# Calculated density of states near the Fermi level, layer spacing and energy above the bulk of sheets that contain selenium

The following values of density of states near the Fermi level, layer spacing and energy above the bulk were calculated for 6 sheets that contain selenium with r2SCAN+D3(BJ), using GPAW 26.7.0.

```
crystal         form  DOS within 0.2 eV of the Fermi level (states/eV per atom)  layer spacing (Å)  energy above the bulk (J/m²)
VSe2        2 layers                                                        0.8               6.20                          0.48
CdSnTeSe    3 layers                                                        0.1               8.20                          0.33
GeTeSe      4 layers                                                        0.5               6.55                          0.36
TaMoSe4     2 layers                                                        0.5               6.39                          0.50
TiSe2       2 layers                                                        0.2               6.08                          0.44
NbRhTe2Se2  2 layers                                                        0.1               6.49                          0.44
```

- At 8.20 Å, the layer spacing of CdSnTeSe is the largest in the set. That of TiSe2, 6.08 Å, is the smallest.
- Where the energy above the bulk is higher, the layer spacing is usually smaller.
- The tendency does not hold for TaMoSe4 and TiSe2. The energy above the bulk of TaMoSe4 is higher, 0.50 J/m² against 0.44 J/m², but its layer spacing, 6.39 Å, is larger than that of TiSe2, 6.08 Å.